Formation energy and mean nearest-neighbour distance of crystals of space group Amm2 that contain nitrogen

The table lists 13 crystals of space group Amm2 that contain nitrogen. For each, it gives the formation energy and mean nearest-neighbour distance. All values were calculated with r2SCAN+rVV10 in VASP 6.6.1.

```
crystal     formation energy (eV/atom)  mean nearest-neighbour distance (Å)
GaB5P3N3                        −0.152                                1.617
CuAgGe4N6                        0.789                                1.899
B4SbN3                          −0.069                                1.536
Ga2PN                           −0.051                                1.949
Al2PN                           −0.591                                1.929
GaBN2                           −0.699                                1.557
Al2B4As3N3                      −0.150                                1.697
Ga2BN3                          −0.630                                1.582
Al2B4P3N3                       −0.398                                1.660
Al2B4Sb3N3                       0.322                                1.778
InB5P3N3                         0.051                                1.643
AlBAsN                          −0.650                                1.666
CuAgC4N6                         0.301                                1.314
```

There is no clear trend between the formation energy and the mean nearest-neighbour distance. High and low values are mixed.